### Calculated change in volume per atom and substitution energy of tantalum-doped crystals

Listed below are 9 tantalum-doped crystals with their change in volume per atom and substitution energy, as obtained from LDA calculations in VASP 6.6.1.

```json
[
  {"crystal": "SnO2", "crystal structure": "P4_2/mnm", "defect": "Ta-doped, cell of 24 atoms", "change in volume (%)": 0.91, "substitution energy (eV)": -2.8},
  {"crystal": "HfTiC2", "crystal structure": "R-3m", "defect": "Ta-doped, cell of 28 atoms", "change in volume (%)": 0.70, "substitution energy (eV)": -0.2},
  {"crystal": "Nb", "crystal structure": "bcc", "defect": "Ta-doped, cell of 32 atoms", "change in volume (%)": 0.04, "substitution energy (eV)": 0.0},
  {"crystal": "Ti", "crystal structure": "P6/mmm", "defect": "Ta-doped, cell of 36 atoms", "change in volume (%)": 0.34, "substitution energy (eV)": 0.3},
  {"crystal": "ZrHf2Al", "crystal structure": "Pmm2", "defect": "Ta-doped, cell of 32 atoms", "change in volume (%)": -0.63, "substitution energy (eV)": 0.4},
  {"crystal": "TiSiO4", "crystal structure": "Cmmm", "defect": "Ta-doped, cell of 24 atoms", "change in volume (%)": 1.91, "substitution energy (eV)": 0.8},
  {"crystal": "HfN", "crystal structure": "rock salt", "defect": "Ta-doped, cell of 32 atoms", "change in volume (%)": -0.49, "substitution energy (eV)": 1.7},
  {"crystal": "BaZrO3", "crystal structure": "cubic perovskite", "defect": "Ta-doped, cell of 35 atoms", "change in volume (%)": -1.06, "substitution energy (eV)": 2.0},
  {"crystal": "YAg2", "crystal structure": "I4/mmm", "defect": "Ta-doped, cell of 27 atoms", "change in volume (%)": -2.02, "substitution energy (eV)": 2.6}
]
```

Where the substitution energy is higher, the change in volume per atom is mostly smaller. The tendency does not hold in every case. Compare Ta-doped TiSiO4 and Ta-doped Nb: the former has the higher substitution energy (0.8 eV against 0.0 eV), but its change in volume per atom is larger (1.91 % against 0.04 %). Of all entries, Ta-doped YAg2 has the highest substitution energy, 2.6 eV, and Ta-doped SnO2 the lowest substitution energy, -2.8 eV.

Neutral defects only. The reference for exchanged atoms is the pure elements.